## Results for crystals of space group P-3m1 that contain chlorine: effective hole mass and band gap

Calculations with PBEsol in VASP 6.6.1 were carried out for 7 crystals of space group P-3m1 that contain chlorine, and the resulting effective hole mass and band gap are collected below.

| crystal | hole mass (mₑ) | band gap (eV) |
|---|---|---|
| Na3BrCl2 | 1.146 | 4.17 |
| Li5AgCl6 | 3.443 | 3.25 |
| Cs2ScAgCl6 | 5.411 | 2.76 |
| Li2CuCl3 | 2.484 | 2.35 |
| Cs3P2Cl9 | 0.919 | 1.95 |
| Na2CuCl3 | 2.754 | 1.65 |
| NaAgCl2 | 1.310 | 1.48 |

For Cs2ScAgCl6, an effective hole mass of 5.411 mₑ is obtained, the largest in the table. The smallest, 0.919 mₑ, is obtained for Cs3P2Cl9. No consistent tendency linking the band gap to the effective hole mass is observed in the table. Among the 3 crystals that contain silver, the effective hole mass averages 3.388 mₑ, against 1.826 mₑ among the others.